**Calculated surface energy and density of states at the Fermi level of films that contain nitrogen**

For 6 films that contain nitrogen, the table shows surface energy and density of states at the Fermi level. These are results of r2SCAN calculations run in the unnamed plane-wave code.

| crystal | crystal structure | film | surface energy (J/m²) | DOS at the Fermi level (states/eV per atom) |
|---|---|---|---|---|
| WN(11-20) | WC type | 7.2 Å | 1.93 | 0.5 |
| TiN(110) | rock salt | 8.9 Å | 2.91 | 0.4 |
| Ti2N(100) | I4_1/amd | 10.3 Å | 2.04 | 0.7 |
| ZrTi2N3(001) | Immm | 9.3 Å | 3.00 | 0.3 |
| Ca2InN(001) | Cmcm | 7.5 Å | 0.71 | 0.6 |
| Zr2CN(110) | P4/mmm | 9.2 Å | 1.56 | 0.2 |

The surface energy and the density of states at the Fermi level appear unrelated across this table.